Below, work function, mean nearest-neighbour distance and density of states near the Fermi level for 11 films that contain germanium. All of it was calculated in CP2K at the PBE level.

| crystal | crystal structure | film | work function (eV) | mean nearest-neighbour distance (Å) | DOS within 0.2 eV of the Fermi level (states/eV per atom) |
|---|---|---|---|---|---|
| InGe2(0001) | – | 8 Å, Ge at the surface | 4.580 | 3.076 | 0.66 |
| Ta5Al4Ge6(0001) | – | 11 Å, Al at the surface | 4.371 | 2.660 | 0.56 |
| Ta3Si3GeSn2(001) | – | 13 Å, Sn at the surface | 4.123 | 2.653 | 0.64 |
| W2Si2GeSn(110) | – | 9 Å, Sn at the surface | 4.403 | 2.624 | 0.66 |
| Ta5Si4Ge6(0001) | – | 11 Å, Si at the surface | 4.473 | 2.592 | 0.65 |
| MoSiGe(100) | Cmmm | 9.3 Å | 4.372 | 2.580 | 0.56 |
| PtGe(001) | Pnma | 6.1 Å | 4.605 | 2.542 | 0.45 |
| Ni3Pd5Pt2Ge10(100) | – | 9 Å, Pt at the surface | 4.567 | 2.474 | 0.49 |
| Pt2SiGe(010) | P2_1/m | 5.5 Å | 4.709 | 2.437 | 0.49 |
| CoNi2RuSi2Ge2(001) | – | 9 Å, Ru at the surface | 4.577 | 2.354 | 0.42 |
| Ti2Si2GeC(010) | – | 9 Å, C at the surface | 3.245 | 2.042 | 0.53 |

On the whole, the crystals with a higher density of states near the Fermi level are also the ones with a larger mean nearest-neighbour distance. The trend fails for Ti2Si2GeC(010) and PtGe(001). Ti2Si2GeC(010) leads in density of states near the Fermi level, 0.53 states/eV per atom to 0.45 states/eV per atom, and yet its mean nearest-neighbour distance of 2.042 Å is smaller than the 2.542 Å of PtGe(001). The mean nearest-neighbour distance spans from Ti2Si2GeC(010), at 2.042 Å, to InGe2(0001), at 3.076 Å.